## Density, effective hole mass and band gap across a set of crystals of space group P3m1

We calculated the density, effective hole mass and band gap of 10 crystals of space group P3m1 with LDA, running the calculations in CP2K. The table gathers the results. The mean atomic mass in the table is not a result of the calculations. It follows directly from the chemical formula.

```
crystal    density (g/cm³)  mean atomic mass (u)  hole mass (mₑ)  band gap (eV)
ScAlBN3                3.5                    21            1.32          2.591
TiSi2C3                3.6                    23            0.69          1.184
Ti2Si3C5               3.6                    24            0.80          1.112
Zn3CdSeS3              4.8                    60            0.31          1.242
Si5PbC6                5.2                    35            0.61          0.417
SiGe11                 5.3                    69            0.06          0.357
MgZn2CdO4              5.5                    41            0.55          0.509
Zn6Te5Se               5.8                    92            0.19          0.696
YGa5N6                 5.9                    43            0.63          1.715
ZnHgS2                 6.4                    83            0.14          0.325
```

The largest band gap belongs to ScAlBN3 (2.591 eV), the smallest to ZnHgS2 (0.325 eV). Sort the rows by band gap and the effective hole mass mostly climbs along with it, so a larger band gap usually means a larger effective hole mass. The trend breaks for Zn3CdSeS3 and Ti2Si3C5: Zn3CdSeS3 has a larger band gap (1.242 eV, against 1.112 eV for Ti2Si3C5), but the effective hole mass of Zn3CdSeS3 is smaller, at 0.31 mₑ against 0.80 mₑ.